**Computed substitution energy, change in volume per atom, distance to the site's neighbours and maximum gap near the Fermi level for chlorine-doped crystals**

The table below has 16 chlorine-doped crystals in it. The columns are substitution energy, change in volume per atom, distance to the site's neighbours and maximum gap near the Fermi level. None of it is measured. It all comes from PBEsol runs in the unnamed plane-wave code.

| crystal | crystal structure | defect | substitution energy (eV) | change in volume (%) | mean distance to neighbours (Å) | max. gap near the Fermi level (eV) |
|---|---|---|---|---|---|---|
| GeSnO4 | P2/c | Cl-doped, cell of 24 atoms | 4.2 | 7.4 | 2.3720 | 0.75 |
| ZnWO4 | P2/c | Cl-doped, cell of 24 atoms | 3.3 | 6.6 | 2.2779 | 2.62 |
| BiFeO3 | R3c | Cl-doped, cell of 30 atoms | 2.1 | 6.2 | 2.6784 | 0.78 |
| Ca3SiO5 | R3m | Cl-doped, cell of 27 atoms | 4.8 | 5.6 | 2.5757 | 2.22 |
| TiO2 | Pbcn | Cl-doped, cell of 24 atoms | 3.7 | 5.6 | 2.3491 | 2.47 |
| WPbO4 | I4_1/a | Cl-doped, cell of 24 atoms | 3.0 | 4.7 | 2.3667 | 2.43 |
| NbVO5 | Cc | Cl-doped, cell of 28 atoms | 1.9 | 4.0 | 2.3756 | 1.59 |
| CaF2 | fluorite | Cl-doped, cell of 48 atoms | 3.3 | 2.9 | 2.5936 | 6.38 |
| Cr2O3 | R-3c | Cl-doped, cell of 40 atoms | 4.8 | 2.7 | 2.2072 | 1.21 |
| K3Ta2NbO9 | P4/mmm | Cl-doped, cell of 60 atoms | 3.0 | 1.9 | 2.4033 | 1.70 |
| Zn3Cd3TeSe5 | P3m1 | Cl-doped, cell of 36 atoms | 0.8 | 1.8 | 2.7773 | 0.30 |
| ZnCu2GeS4 | Pmn2_1 | Cl-doped, cell of 32 atoms | 0.7 | 1.6 | 2.4918 | 0.36 |
| Zn5Cd2Se2S5 | R3m | Cl-doped, cell of 42 atoms | 0.9 | 1.2 | 2.6413 | 1.06 |
| Cd8Se3S5 | P3m1 | Cl-doped, cell of 48 atoms | 0.4 | 1.2 | 2.7714 | 0.51 |
| Mg2GaCuSe4 | I-42m | Cl-doped, cell of 40 atoms | 0.4 | 0.9 | 2.6525 | 0.57 |
| TlAg2I3 | Cmcm | Cl-doped, cell of 24 atoms | -0.2 | -1.0 | 2.5284 | 2.07 |

Split the table. The 9 crystals that contain oxygen have a mean substitution energy of 3.4 eV. The others have 0.9 eV. Now compare the change in volume per atom with the substitution energy. A larger change in volume per atom mostly comes with a higher substitution energy. The trend isn't perfect. Compare Cl-doped BiFeO3 with Cl-doped Cr2O3. Change in volume per atom: 6.2 % and 2.7 %. Substitution energy: 2.1 eV and 4.8 eV. So Cl-doped BiFeO3 has the larger change in volume per atom, but its substitution energy is lower. The defect energies are for neutral defects. The reference is the pure elements, which the atoms are exchanged with.